**Results on substitution energy, change in volume per atom and distance to the site's neighbours for point defects in crystals that contain indium**

For 10 point defects in crystals that contain indium, the substitution energy, change in volume per atom and distance to the site's neighbours have been calculated with PET-OMat-S, using UPET. The results are collected in the table below.

| crystal | crystal structure | defect | substitution energy (eV) | change in volume (%) | mean distance to neighbours (Å) |
|---|---|---|---|---|---|
| AlInCu2O4 | P-3m1 | Pb-doped, cell of 32 atoms | 5.32 | 7.45 | 2.3422 |
| In2O3 | R-3c | Hg-doped, cell of 30 atoms | 4.40 | 1.49 | 2.3822 |
| Sc2GaInO6 | R3 | Sn-doped, cell of 40 atoms | 0.99 | 1.39 | 2.1026 |
| Ga3In5Ir4 | P-43m | Sn-doped, cell of 24 atoms | −0.04 | 1.32 | 2.7387 |
| In2FeS4 | spinel | Se-doped, cell of 28 atoms | 0.22 | 0.94 | 2.4510 |
| InBP2 | R3m | Pb-doped, cell of 28 atoms | 1.24 | 0.74 | 2.5959 |
| Al3GaInAs5 | R3m | Sn-doped, cell of 40 atoms | 0.44 | 0.16 | 2.6318 |
| In2SbAs | R3m | Sn-doped, cell of 28 atoms | 0.72 | 0.08 | 2.8045 |
| InPd3 | I4/mmm | Sn-doped, cell of 32 atoms | −0.22 | −0.02 | 2.8549 |
| AlIn2AsP2 | P3m1 | Zn-doped, +1.5% biaxial strain in the (0001) plane, cell of 24 atoms | 0.96 | −0.04 | 2.4982 |

The change in volume per atom ranges from −0.04 % for Zn-doped AlIn2AsP2 to 7.45 % for Pb-doped AlInCu2O4. The table shows a tendency for the change in volume per atom to decrease as the distance to the site's neighbours increases, though not without exceptions. Sn-doped Ga3In5Ir4 and Zn-doped AlIn2AsP2 form an exception: the larger distance to the site's neighbours belongs to Sn-doped Ga3In5Ir4 (2.7387 Å, compared with 2.4982 Å), whereas its change in volume per atom (1.32 %) is larger than that of Zn-doped AlIn2AsP2 (−0.04 %). Averaged over the 3 crystals that contain oxygen, the change in volume per atom is 3.44 %. For the remaining crystals the mean is 0.45 %.

The defects treated here are neutral. The energies correspond to atoms exchanged with the pure elements.